The values below are static permittivity and band gap of 16 crystals that contain phosphorus, computed with PBEsol as implemented in the unnamed plane-wave code.

| crystal | structure | static relative permittivity | band gap (eV) |
|---|---|---|---|
| BPO4 | I-4 | 4.9 | 7.330 |
| Li2PNO2 | Cmc2_1 | 6.6 | 5.729 |
| GaPO4 | I-4 | 4.7 | 4.794 |
| Ga3AsP2O12 | C2 | 6.1 | 3.818 |
| Ga3As2PO12 | C2 | 6.3 | 3.486 |
| Al6PN5 | P31m | 10.9 | 3.138 |
| AgPN2 | I-42d | 11.7 | 1.960 |
| InPSe2S2 | C2 | 10.7 | 1.620 |
| AlGa2P3 | I-4m2 | 11.9 | 1.472 |
| AlGa5P6 | C222 | 12.3 | 1.471 |
| GaP | zinc blende | 12.6 | 1.458 |
| Mg3SiGe2P3N3 | P31m | 11.0 | 1.417 |
| Al3Ga2InP6 | Pm | 11.8 | 1.345 |
| AlGa2In2P5 | I-4m2 | 12.8 | 1.323 |
| ZrTiCo2P2 | P-4m2 | 28.2 | 1.162 |
| Al5BP6 | Cm | 11.0 | 1.100 |

The highest static permittivity in the table belongs to ZrTiCo2P2 (28.2), the lowest to GaPO4 (4.7). Most crystals with a larger band gap show a lower static permittivity, although the pattern is not strict.

Against this tendency, GaP combines a larger band gap than Al5BP6 (1.458 eV against 1.100 eV) with a static permittivity that is higher (12.6 against 11.0). The 5 crystals that contain oxygen have a mean static permittivity of 5.7, the others a mean of 13.2.

PBEsol usually underestimates band gaps compared with measurement.